## Crystals of four elements and their calculated bulk modulus and longitudinal speed of sound

The table below collects the bulk modulus and longitudinal speed of sound of 7 crystals of four elements, all of which were calculated at the PET-OMat-S level with UPET.

| crystal | structure | bulk modulus (GPa) | longitudinal speed of sound (km/s) |
|---|---|---|---|
| KNdMgHg | F-43m | 26 | 2.7 |
| BaCaMg4Sb4 | P2/m | 37 | 4.1 |
| Ca3Ag3Sb2P | P-6 | 54 | 4.1 |
| LaTi2SbO6 | R3 | 102 | 5.3 |
| CoCuAgPt | Pmmm | 144 | 3.9 |
| CoNiRuSi6 | Imm2 | 163 | 6.5 |
| NbWSiC | Pmm2 | 222 | 6.0 |

Of the crystals in the table, CoNiRuSi6 has the highest longitudinal speed of sound, at 6.5 km/s, while KNdMgHg has the lowest, at 2.7 km/s. Taken together, the entries show the longitudinal speed of sound growing with the bulk modulus in most cases, so that a higher bulk modulus mostly goes with a higher longitudinal speed of sound. A counterexample is provided by CoCuAgPt, whose bulk modulus is higher than that of BaCaMg4Sb4 (144 GPa against 37 GPa) while its longitudinal speed of sound is lower (3.9 km/s against 4.1 km/s).